# Worked example: elastic constant C12, mean nearest-neighbour distance and band gap of crystals that contain lead

Here are 7 crystals that contain lead together with their elastic constant C12, mean nearest-neighbour distance and band gap. These values are calculated, not measured: the method is PBEsol, and the program is GPAW.

```
crystal,structure,C12 (GPa),mean nearest-neighbour distance (Å),band gap (eV)
PbTiO3,cubic perovskite,126.2,2.125,1.55
PbClF,P4/nmm,47.3,2.698,3.28
SrTi2PbO6,Fm-3m,116.1,2.118,1.94
CaPb2SbP,P3m1,25.5,2.887,0.00
CuPbO2,P4/mmm,133.5,2.129,0.00
KPbF3,cubic perovskite,17.0,2.577,2.63
Sc3PbB,Pm-3m,27.6,2.504,0.00
```

Comparing band gap with elastic constant C12, we find no clear relation between the two in this table.